Calculated band gap and mean nearest-neighbour distance of crystals of space group Amm2 that contain nitrogen

The table lists the band gap and mean nearest-neighbour distance of 14 crystals of space group Amm2 that contain nitrogen, calculated with rev-vdW-DF2 in VASP.

<table>
<tr><th>crystal</th><th>band gap (eV)</th><th>mean nearest-neighbour distance (Å)</th></tr>
<tr><td>GaB2N3</td><td>3.198</td><td>1.524</td></tr>
<tr><td>AlB7N8</td><td>2.980</td><td>1.467</td></tr>
<tr><td>MoSiN2Cl4</td><td>1.752</td><td>1.934</td></tr>
<tr><td>GaBAsN</td><td>1.466</td><td>1.685</td></tr>
<tr><td>AlBAsN</td><td>1.409</td><td>1.675</td></tr>
<tr><td>HgPI2N</td><td>0.993</td><td>2.243</td></tr>
<tr><td>InBAsN</td><td>0.755</td><td>1.736</td></tr>
<tr><td>ScB2N3</td><td>0.357</td><td>1.547</td></tr>
<tr><td>InB2N3</td><td>0.218</td><td>1.535</td></tr>
<tr><td>GaB5P2N4</td><td>0.000</td><td>1.572</td></tr>
<tr><td>CuAgGe4N6</td><td>0.000</td><td>1.925</td></tr>
<tr><td>Al3B3SbN5</td><td>0.000</td><td>1.640</td></tr>
<tr><td>B7SbN8</td><td>0.000</td><td>1.488</td></tr>
<tr><td>AlB2As3N6</td><td>0.000</td><td>1.658</td></tr>
</table>

Moving one element down its group gives the series AlBAsN 1.409 eV, GaBAsN 1.466 eV, InBAsN 0.755 eV. The band gap goes up at some steps and down at others. No clear trend links the mean nearest-neighbour distance to the band gap among these crystals.